For 19 crystals that contain indium, the maximum zone-centre phonon frequency without LO shift and minimum optical phonon frequency were calculated with SevenNet-0 using SevenNet. The results are given in the table. The column of mean atomic masses follows from the formulas and requires no calculation of the crystals.

| crystal | structure | max. phonon at Γ, no LO shift (cm⁻¹) | mean atomic mass (u) | min. optical phonon at Γ (cm⁻¹) |
|---|---|---|---|---|
| InAgAu2 | I-4m2 | 116.04 | 154.16 | 47.96 |
| AlInBiSb | R3m | 253.63 | 118.14 | 37.45 |
| In2CuAg4Au | Pmm2 | 147.03 | 115.20 | 45.95 |
| In7Ni4Sb | R3m | 170.62 | 96.69 | 35.43 |
| InNiPd | P4/nmm | 221.13 | 93.31 | 30.51 |
| InNi2Sb | P-6m2 | 215.25 | 88.49 | 107.06 |
| AlGaIn2Se6 | P-6m2 | 323.16 | 80.02 | −77.03 |
| CsInPb2F6 | R3 | 334.04 | 77.61 | 36.99 |
| Hf2InAgO6 | I-42m | 812.89 | 67.57 | −185.32 |
| GaInS2 | I222 | 333.15 | 62.17 | −74.63 |
| La4InCuO8 | C2/m | 547.99 | 61.57 | −116.96 |
| TaInN2F2 | P-4m2 | 618.35 | 60.30 | −69.22 |
| In2CuSnO6 | P-6m2 | 636.24 | 50.79 | 68.13 |
| KInCu2O4 | Amm2 | 602.17 | 43.13 | −230.75 |
| Y2Sc3InN6 | Cm | 610.98 | 42.63 | 108.61 |
| NaInO2 | R-3m | 501.16 | 42.45 | −103.86 |
| InCu2BO4 | I-4 | 813.29 | 39.59 | −67.19 |
| AlInO3 | C2/m | 743.32 | 37.96 | −78.21 |
| MgAlInO4 | R3m | 669.30 | 32.87 | 111.44 |

- Among the listed crystals, the maximum zone-centre phonon frequency without LO shift is highest for InCu2BO4 (813.29 cm⁻¹) and lowest for InAgAu2 (116.04 cm⁻¹).
- In general, the mean atomic mass is lower where the maximum zone-centre phonon frequency without LO shift is higher.
- Compared with NaInO2, Hf2InAgO6 has a higher maximum zone-centre phonon frequency without LO shift (812.89 cm⁻¹ against 501.16 cm⁻¹) and nevertheless a higher mean atomic mass (67.57 u against 42.45 u).
- The 8 crystals that contain oxygen have a mean maximum zone-centre phonon frequency without LO shift of 665.79 cm⁻¹, compared with 303.94 cm⁻¹ for the others.

By convention, imaginary frequencies are given here as negative numbers. Where one occurs, the structure is not stable in the form considered.